**A table of density and volume per atom for crystals of space group P4/mmm that contain lead**

We calculated the density and volume per atom of 10 crystals of space group P4/mmm that contain lead with PBEsol, using SIESTA. The results are shown in the table below. The mean atomic mass in the table comes from the formula of each crystal, not from the calculations.

```
crystal    mean atomic mass (u)  density (g/cm³)  volume per atom (Å³)
CaTi2PbO6                 43.90             6.22                11.712
BaTi2PbO6                 53.63             7.20                12.365
CaPbF4                    53.88             5.87                15.249
SrZr2PbO6                 57.33             6.74                14.131
CaSn2PbO6                 58.07             7.11                13.571
Ba2ZrPbO6                 66.91             7.26                15.306
Ba2HfPbO6                 75.63             8.29                15.150
ZrTaPb2O6                 78.26             9.45                13.745
KPb                      123.15             6.02                33.964
HgPbTeS                  141.86             8.90                26.478
```

As a rule, crystals with a higher mean atomic mass also have a larger volume per atom, though the rule does not hold in every case. ZrTaPb2O6 does not follow this pattern. Its mean atomic mass of 78.26 u is higher than the 53.88 u of CaPbF4, yet its volume per atom, 13.745 Å³, is smaller than that of CaPbF4 (15.249 Å³).